Calculations with SevenNet-0 in SevenNet give the change in volume per atom, substitution energy and distance to the site's neighbours of the 18 point defects in crystals that contain niobium collected in the table.

| crystal | crystal structure | defect | change in volume (%) | substitution energy (eV) | mean distance to neighbours (Å) |
|---|---|---|---|---|---|
| Zr2HfTi2NbN6 | Amm2 | Sn-doped, cell of 24 atoms | 0.577 | 5.849 | 2.282 |
| YNbSi2O8 | I-4 | N-doped, cell of 24 atoms | 1.260 | 4.434 | 1.784 |
| YNbNi2Sn2 | R3m | Ba-doped, cell of 24 atoms | 3.920 | 1.884 | 3.154 |
| TaNbAl6 | C2/m | Hg-doped, cell of 48 atoms | 0.916 | 1.363 | 2.906 |
| Nb3CN2 | P-6m2 | W-doped, cell of 24 atoms | -0.675 | 1.221 | 2.235 |
| NbWC | P3m1 | Fe-doped, cell of 27 atoms | -0.944 | 1.007 | 2.125 |
| Nb4AsP3 | Pmm2 | Te-doped, cell of 32 atoms | 1.404 | 0.869 | 2.784 |
| K2TaNbO6 | Pmm2 | Zr-doped, cell of 40 atoms | 1.697 | 0.464 | 2.123 |
| Hf2Ta3NbC6 | Pm | B-doped, cell of 24 atoms | 0.883 | 0.442 | 2.312 |
| TaNbC2 | Pmm2 | P-doped, cell of 32 atoms | 2.896 | 0.249 | 2.462 |
| Nb3Si | Pm-3n | Ta-doped, cell of 32 atoms | -0.034 | 0.001 | 2.983 |
| TiNbCN | R3m | Hf-doped, cell of 28 atoms | 1.660 | -0.069 | 2.214 |
| Nb2MoN3 | P-6m2 | Ta-doped, cell of 24 atoms | -0.097 | -0.105 | 2.225 |
| Nb2MnCoSb2 | R3m | Pt-doped, cell of 24 atoms | 1.967 | -0.299 | 2.740 |
| Nb2SnC | P6_3/mmc | As-doped, cell of 32 atoms | -1.146 | -0.516 | 3.080 |
| NbN | WC type | O-doped, cell of 36 atoms | -0.088 | -0.792 | 2.283 |
| K3Ta2NbO9 | P4/mmm | F-doped, cell of 60 atoms | 0.534 | -0.801 | 2.222 |
| NbWCN | Pmm2 | Hf-doped, −4.5% biaxial strain in the (010) plane, cell of 32 atoms | 0.730 | -2.120 | 2.201 |

Ordering the crystals by substitution energy does not bring any evident order to their change in volume per atom. Of all the crystals listed, Ba-doped YNbNi2Sn2 has the largest change in volume per atom (3.920 %) and As-doped Nb2SnC the smallest (-1.146 %).

Defect energies here refer to neutral defects, where atoms are exchanged with the pure elements.